For 9 point defects in crystals that contain gallium, maximum atomic spin moment and defect formation energy were computed using PBEsol in Quantum ESPRESSO, and the results are collected below.

```
crystal,crystal structure,defect,max. spin moment of an atom (μB),defect formation energy (eV)
Sc2AlGaO6,R3,"Al interstitial, cell of 41 atoms",0.12,3.8
ZnGa2O4,spinel,"Zn-on-Ga antisite, cell of 28 atoms",0.14,3.0
AlGaIn2N4,I-4,"In vacancy (site 1 of 2), +1.5% biaxial strain in the (001) plane, cell of 31 atoms",0.17,5.7
InGaZnO4,R3m,"N interstitial, cell of 29 atoms",0.34,4.7
Al3GaO6,R3,"Al vacancy (site 1 of 3), cell of 39 atoms",0.35,12.2
ScGaIn2O6,R3,"In vacancy (site 2 of 2), cell of 39 atoms",0.38,7.9
GaInN2,Cm,"Ga vacancy (site 1 of 3), cell of 35 atoms",0.46,7.4
Al2Ga2SiO8,C2/m,"Al vacancy, cell of 25 atoms",0.52,12.7
GaIn7N8,P3m1,"In vacancy (site 5 of 7), cell of 47 atoms",0.57,6.6
```

Broadly, where the maximum atomic spin moment is larger, the defect formation energy is higher too. The In vacancy in GaIn7N8 and the Al vacancy in Al3GaO6 go against this: the In vacancy in GaIn7N8 has the larger maximum atomic spin moment (0.57 μB against 0.35 μB), yet its defect formation energy is lower, 6.6 eV against 12.2 eV. The maximum atomic spin moment ranges from 0.12 μB for the Al interstitial in Sc2AlGaO6 to 0.57 μB for the In vacancy in GaIn7N8. Neutral defects only. Atoms are exchanged with the pure elements in computing the energies.